The following table summarizes the band gap and mean nearest-neighbour distance calculated for 6 films with (11-20) faces, where every calculation used PBEsol in GPAW 26.7.0.

| crystal | crystal structure | film | band gap (eV) | mean nearest-neighbour distance (Å) |
|---|---|---|---|---|
| AgBiS2(11-20) | R-3m | 6.0 Å | 0.000 | 2.6346 |
| Ge3Sn2C(11-20) | P3m1 | 5.9 Å | 0.000 | 2.2686 |
| SnPbTeS(11-20) | R3m | 8.6 Å | 0.802 | 2.7441 |
| TaSi2C3(11-20) | P3m1 | 5.6 Å | 0.000 | 1.7661 |
| CoCu(11-20) | WC type | 4.9 Å | 0.000 | 2.3570 |
| Ti(11-20) | hcp | 8.7 Å | 0.000 | 2.7358 |

The largest mean nearest-neighbour distance in the table is found for SnPbTeS(11-20), at 2.7441 Å, and the smallest for TaSi2C3(11-20), at 1.7661 Å. In general, a larger band gap goes along with a larger mean nearest-neighbour distance in this set.